## Films that contain indium: calculated electron affinity, surface energy and minimum direct gap

For each of 9 films that contain indium, we calculated the electron affinity, surface energy and minimum direct gap with PBE, using VASP 6.6.1.

\begin{tabular}{lrrrrr}
\hline
crystal & crystal structure & film & electron affinity (eV) & surface energy (J/m²) & minimum direct gap (eV) \\
\hline
Al2GaInN4(010) & Cm & 8.1 Å & 4.1 & 1.64 & 1.36 \\
AlInCdO4(11-20) & R3m & 5.0 Å & 4.7 & 0.90 & 0.93 \\
GaIn2N3(100) & I-4m2 & 3.4 Å & 4.3 & 0.81 & 0.89 \\
GaInAsP(010) & Pmc2\_1 & 14.3 Å & 4.1 & 0.47 & 0.72 \\
Al2GaIn2Sb5(100) & Imm2 & 6.8 Å & 4.5 & 0.45 & 0.49 \\
InCuO2(11-20) & P3m1 & 3.5 Å & 4.2 & 0.44 & 0.99 \\
GaIn2SbP2(11-20) & P3m1 & 4.3 Å & 3.7 & 0.29 & 1.71 \\
InBi(110) & zinc blende & 9.7 Å & 4.0 & 0.25 & 0.17 \\
Cs2ScInF6(110) & Fm-3m & 6.7 Å & 1.5 & 0.10 & 4.27 \\
\hline
\end{tabular}

At the two ends of the surface energy range stand Al2GaInN4(010), at the top with 1.64 J/m², and Cs2ScInF6(110), at the bottom with 0.10 J/m². Crystals with a larger electron affinity tend to have a higher surface energy as well, though not without exceptions.

Compare Al2GaIn2Sb5(100) and Al2GaInN4(010). The electron affinity of Al2GaIn2Sb5(100) (4.5 eV) is larger than that of Al2GaInN4(010) (4.1 eV), but the surface energy of Al2GaIn2Sb5(100) (0.45 J/m²) is lower than that of Al2GaInN4(010) (1.64 J/m²). Averaged over the 3 crystals that contain aluminium, the surface energy is 1.00 J/m². For the remaining crystals the mean is 0.39 J/m².